Crystals that contain mercury: formation energies

Calculations with r2SCAN+D3(BJ), run in VASP 6.6.1, supply the formation energies of the 17 crystals that contain mercury in the table. The mean atomic mass does not come from the calculations but follows directly from the formula.

```
crystal       structure  mean atomic mass (u)  formation energy (eV/atom)
HgI            wurtzite                   164                     -0.1576
HgPSe3             C2/c                    94                     -0.1856
Hg4Se3S              Cc                   134                     -0.2102
Hg4Se3S             P-1                   134                     -0.2102
HgBr           wurtzite                   140                     -0.2319
HgS            wurtzite                   116                     -0.2332
HgS         zinc blende                   116                     -0.2355
HgSe             P3_221                   140                     -0.2406
HgPbSe2            P3m1                   141                     -0.2480
HgI           rock salt                   164                     -0.2728
ZnHgSe2           P-3m1                   106                     -0.3672
HgO              P3_221                   108                     -0.4042
CdHgS2             P3m1                    94                     -0.5247
HgCl2          fluorite                    90                     -0.5719
Hg2TeO4            P2/c                    85                     -0.6604
K2Hg3Sn2S8           C2                    78                     -0.7071
Hg2SO4             P2/c                    71                     -1.1035
```

Of all entries, HgI (wurtzite) shows the highest formation energy (-0.1576 eV/atom), while Hg2SO4 shows the lowest (-1.1035 eV/atom). Crystals with a higher formation energy tend to have a higher mean atomic mass as well. HgPSe3 and HgI (rock salt) run against this trend: HgPSe3 has the higher formation energy (-0.1856 eV/atom against -0.2728 eV/atom), yet its mean atomic mass is lower, 94 u against 164 u. The 3 crystals that contain oxygen have a mean formation energy of -0.7227 eV/atom, the others one of -0.3140 eV/atom.